Longitudinal speeds of sound of crystals of space group Cm

The table lists longitudinal speeds of sound for 17 crystals of space group Cm, calculated with PBEsol in Quantum ESPRESSO. Mean atomic mass is not a calculated result. It follows from the formula.

```
crystal    mean atomic mass (u)  longitudinal speed of sound (km/s)
Al4As3P                   45.46                                 6.1
In2Se2S                   83.93                                 2.9
AlIn2AsP2                 65.58                                 5.1
ScAl3N4                   22.74                                 9.3
AlB3N4                    14.43                                13.3
Al4SbAs3                  56.81                                 5.4
AlGa2P2N                  40.40                                 6.8
Zn3CdO4                   46.57                                 5.3
AsP2N5                    25.86                                 7.4
AlGa2AsP2                 50.55                                 6.0
In3SbAsP                  95.35                                 4.0
Ga2Se2S                   65.89                                 3.6
AlGaInN3                  42.26                                 7.1
ZnCd3Se4                  89.81                                 3.7
Al6SbAs4P                 51.19                                 5.8
Al2Se2S                   48.79                                 4.1
GaInN2                    53.14                                 6.2
```

In most pairs of crystals, the one with the higher mean atomic mass has the lower longitudinal speed of sound. Compare GaInN2 and Zn3CdO4: mean atomic mass is 53.14 u and 46.57 u, longitudinal speed of sound is 6.2 km/s and 5.3 km/s. So GaInN2 has the higher mean atomic mass but the higher longitudinal speed of sound. Longitudinal speed of sound is highest for AlB3N4, at 13.3 km/s, and lowest for In2Se2S, at 2.9 km/s. Averaged over the 6 crystals that contain nitrogen, longitudinal speed of sound is 8.3 km/s. Over the remaining crystals it is 4.7 km/s.